For 13 cadmium-doped crystals we calculated the maximum gap near the Fermi level and substitution energy with PBEsol, using VASP, and the results are collected in the table below.

```
crystal    crystal structure                                                                 defect  max. gap near the Fermi level (eV)  substitution energy (eV)
Na3AgO                 Pm-3m                                             Cd-doped, cell of 35 atoms                                 0.3                     -0.03
GaIn3P4                 Amm2                                             Cd-doped, cell of 32 atoms                                 0.5                      0.99
Ga2InP3                 P3m1                                             Cd-doped, cell of 24 atoms                                 0.9                      1.33
Ga5In2P7                Imm2                                             Cd-doped, cell of 28 atoms                                 0.9                      0.88
AlGaInP3                P3m1                                             Cd-doped, cell of 36 atoms                                 1.0                      1.27
InTe                       –                                      Cd-doped, sheet, cell of 36 atoms                                 1.2                      0.75
GaP                 wurtzite  Cd-doped, −0.75% biaxial strain in the (0001) plane, cell of 36 atoms                                 1.2                      1.54
ScInCu2O4              P-3m1     Cd-doped, −1% biaxial strain in the (0001) plane, cell of 32 atoms                                 1.2                      1.95
GdBi2IO4              P4/mmm                                             Cd-doped, cell of 32 atoms                                 1.3                      7.89
LiH2N                    I-4                                             Cd-doped, cell of 32 atoms                                 2.4                      3.18
Mg4ZnO5                 Immm                                             Cd-doped, cell of 50 atoms                                 3.0                      1.37
La2O3                  P-3m1                                             Cd-doped, cell of 45 atoms                                 3.5                      7.91
LiCl                    R-3m      Cd-doped, +1% biaxial strain in the (111) plane, cell of 32 atoms                                 3.8                      4.02
```

At one end of the range sits Cd-doped LiCl, whose maximum gap near the Fermi level is 3.8 eV, and at the other end sits Cd-doped Na3AgO, with 0.3 eV. On the whole, crystals with a larger maximum gap near the Fermi level also tend to have a higher substitution energy, although the trend is not without exceptions. Cd-doped InTe and Cd-doped Ga2InP3 go against this tendency: with a maximum gap near the Fermi level of 1.2 eV, Cd-doped InTe exceeds Cd-doped Ga2InP3 (0.9 eV) in this respect, yet its substitution energy, 0.75 eV, is lower than that of Cd-doped Ga2InP3, 1.33 eV. The same holds for Cd-doped Mg4ZnO5 relative to Cd-doped ScInCu2O4, where the maximum gap near the Fermi level is larger for Cd-doped Mg4ZnO5 (3.0 eV versus 1.2 eV) while the substitution energy is lower for Cd-doped Mg4ZnO5, at 1.37 eV against 1.95 eV. The 6 crystals that contain indium have a mean maximum gap near the Fermi level of 0.9 eV, compared with 2.2 eV for the others.

The defects here carry no charge, and their energies assume exchange of atoms with the pure elements.